# Calculated densities of states near the Fermi level of crystals that contain nickel

The table holds calculated densities of states near the Fermi level of 16 crystals that contain nickel. Method: HSE06. Program: the unnamed code. These calculations start from structures relaxed with another method, r2SCAN. No calculation is needed for the mean atomic mass. The formula gives it.

```
crystal                DOS within 0.2 eV of the Fermi level (states/eV per atom)  mean atomic mass (u)
Ta2Ni3 (P4/nmm)                                                            0.327                 107.6
In6Ni (P4/mmm)                                                             0.379                 106.8
In4NiPd (P4/mmm)                                                           0.353                 104.1
HfGaNi (P-62m)                                                             0.198                 102.3
In3NiAg (P3m1)                                                             0.201                 102.2
Ni2W (Cmcm)                                                                0.276                 100.4
NiSnSb (half-Heusler)                                                      0.522                  99.7
Ni3Sn2Sb (P6/mmm)                                                          0.470                  89.2
ZnNiSb (half-Heusler)                                                      0.297                  81.9
Al3NiIrRu (P3m1)                                                           0.310                  72.2
Ni4Mo (I4/m)                                                               0.622                  66.1
TaNiSi4 (R-3m)                                                             0.384                  58.7
ZrNi2Si2 (I4/mmm)                                                          0.370                  53.0
Al3NiCuRu (P3m1)                                                           0.407                  50.7
TiNiSi4 (R-3m)                                                             0.261                  36.5
Al3Ni (Pmmm)                                                               0.335                  34.9
```

Ni4Mo has the highest density of states near the Fermi level in the table, 0.622 states/eV per atom. The lowest density of states near the Fermi level belongs to HfGaNi, with 0.198 states/eV per atom. The mean atomic mass varies without clear relation to the density of states near the Fermi level. Compare In6Ni and TaNiSi4. The density of states near the Fermi level is 0.379 states/eV per atom and 0.384 states/eV per atom, nearly equal. The mean atomic mass is 106.8 u and 58.7 u, clearly different.